Crystals of four elements, with calculated net spin moment per atom and volume per atom

This entry gives net spin moment per atom and volume per atom for 14 crystals of four elements. The values come from PBEsol calculations in the unnamed code. The mean atomic mass is not a calculated result. It follows from the formula.

```
crystal,structure,net moment per atom (μB),mean atomic mass (u),volume per atom (Å³)
MnFeCo4Ni2,P3m1,1.05,57.99,10.39
NbV2WO8,Imm2,0.34,42.22,10.63
TiTa2CrO8,Imm2,0.29,49.15,10.92
Sr2TiFeO6,P4/mmm,0.33,37.49,11.31
Sr2MnSiO6,P-3m1,0.30,35.43,11.82
Ba2TiRuO6,Fm-3m,0.20,51.96,12.50
CaLa2MnO6,R-3,0.30,46.88,12.76
LaGdCuO4,I4mm,1.00,60.53,13.23
MgCoHg2O4,Cm,0.00,68.55,13.93
Mn3Co2PtGe6,Cmmm,0.43,76.13,14.63
YHf3Mn3Ge6,P6mm,0.42,94.23,17.02
Ca2Eu2As2O,Cmm2,2.00,78.56,23.26
Rb2VCS,P-6m2,0.31,53.19,23.26
GaFe2AgTe4,C2,0.82,99.96,27.52
```

The largest volume per atom is that of GaFe2AgTe4, at 27.52 Å³. The smallest volume per atom is that of MnFeCo4Ni2, at 10.39 Å³. Volume per atom and mean atomic mass tend to rise together. Where the volume per atom is larger, the mean atomic mass is mostly higher. An example that breaks the trend is Sr2MnSiO6, whose volume per atom of 11.82 Å³ is larger than the 10.39 Å³ of MnFeCo4Ni2, but whose mean atomic mass of 35.43 u is lower than the 57.99 u of MnFeCo4Ni2. Split the table by whether the crystals contain oxygen. The 9 that do have a mean volume per atom of 13.37 Å³. The others average 18.56 Å³.